This memo reports change in volume per atom, distance to the site's neighbours, substitution energy and maximum gap near the Fermi level for 9 point defects in crystals that contain silicon. All values come from LDA calculations in VASP 6.6.1.

```
crystal	crystal structure	defect	change in volume (%)	mean distance to neighbours (Å)	substitution energy (eV)	max. gap near the Fermi level (eV)
SiO2	P4_12_12	B-doped, cell of 24 atoms	-6.4	1.4455	4.041	5.4
La2Si3O9	P6_3/m	Al-doped, cell of 28 atoms	-0.4	1.7525	2.493	4.4
Si5GeN8	Pm	O-doped, cell of 42 atoms	0.6	1.7931	0.822	3.9
MgSiN2	Pna2_1	O-doped, cell of 32 atoms	1.3	1.8042	0.374	3.8
SiGeO4	I4_1md	B-doped, cell of 36 atoms	-0.6	1.9286	2.219	3.5
Na2SiO3	Cmc2_1	N-doped, cell of 36 atoms	0.9	1.7086	5.222	3.2
SiC	R3m	B-doped, cell of 40 atoms	1.1	1.9373	2.066	1.4
TiSiO4	Cmmm	Nb-doped, cell of 24 atoms	1.7	1.9652	1.283	1.0
SiGe	zinc blende	Sb-doped, cell of 32 atoms	1.6	2.6215	0.879	0.5
```

At 1.7 %, the change in volume per atom of Nb-doped TiSiO4 is the largest in the set. B-doped SiO2 has the smallest, −6.4 %. A larger maximum gap near the Fermi level usually goes with a smaller change in volume per atom in this set. Compare O-doped Si5GeN8 and B-doped SiGeO4. The maximum gap near the Fermi level of O-doped Si5GeN8 is larger, 3.9 eV against 3.5 eV, yet its change in volume per atom of 0.6 % is larger than the −0.6 % of B-doped SiGeO4.

Each defect is neutral, and its energy counts atoms as exchanged with the pure elements.